For 7 crystals of two elements, the table gives the product of resistivity and mean free path and elastic constant C12 as PBEsol calculations in Quantum ESPRESSO yield them.

| crystal | resistivity × mean free path (×10⁻¹⁶ Ω m²) | C12 (GPa) |
|---|---|---|
| CuPd (CsCl type) | 8.554 | 177.24 |
| PdPt (P4/mmm) | 4.031 | 167.49 |
| Fe2Ni (antifluorite) | 7.583 | 143.61 |
| Ga2Pt (antifluorite) | 8.072 | 119.86 |
| YRh (CsCl type) | 14.803 | 100.22 |
| ScAl (CsCl type) | 20.182 | 72.86 |
| LaH2 (fluorite) | 16.820 | 54.18 |

As a rule, the crystals with the larger product of resistivity and mean free path show the lower elastic constant C12. One exception involves CuPd and Fe2Ni. Although CuPd has the larger product of resistivity and mean free path, with 8.554 ×10⁻¹⁶ Ω m² against 7.583 ×10⁻¹⁶ Ω m², its elastic constant C12 of 177.24 GPa is higher than that of Fe2Ni, 143.61 GPa. Of all entries, CuPd shows the highest elastic constant C12 (177.24 GPa), while LaH2 shows the lowest (54.18 GPa).